Table of change in volume per atom, distance to the site's neighbours and gap between filled and empty levels for tellurium-doped crystals

Calculations with r2SCAN+D3(BJ) in GPAW 26.7.0 give the change in volume per atom, distance to the site's neighbours and gap between filled and empty levels of the 7 tellurium-doped crystals shown in the table.

```
crystal	crystal structure	defect	change in volume (%)	mean distance to neighbours (Å)	gap between filled and empty levels (eV)
SnS2	P6_3mc	Te-doped, cell of 54 atoms	0.432	2.651	1.124
MoSeS	P-3m1	Te-doped, cell of 36 atoms	1.078	2.681	0.546
Hf2Se3S	Pm	Te-doped, cell of 24 atoms	1.871	2.869	0.739
Al2GaAs3	P3m1	Te-doped, cell of 24 atoms	2.601	2.671	0.000
Ga3InS4	P3m1	Te-doped, cell of 32 atoms	3.041	2.598	1.624
HfS2	CdI2 type	Te-doped, cell of 27 atoms	3.198	2.854	1.128
WS2	P6_3/mmc	Te-doped, cell of 24 atoms	3.477	2.539	0.113
```

The largest gap between filled and empty levels in the table belongs to Te-doped Ga3InS4, with 1.624 eV. The smallest belongs to Te-doped Al2GaAs3, with 0.000 eV. Knowing the distance to the site's neighbours of a crystal in this table says little about its gap between filled and empty levels.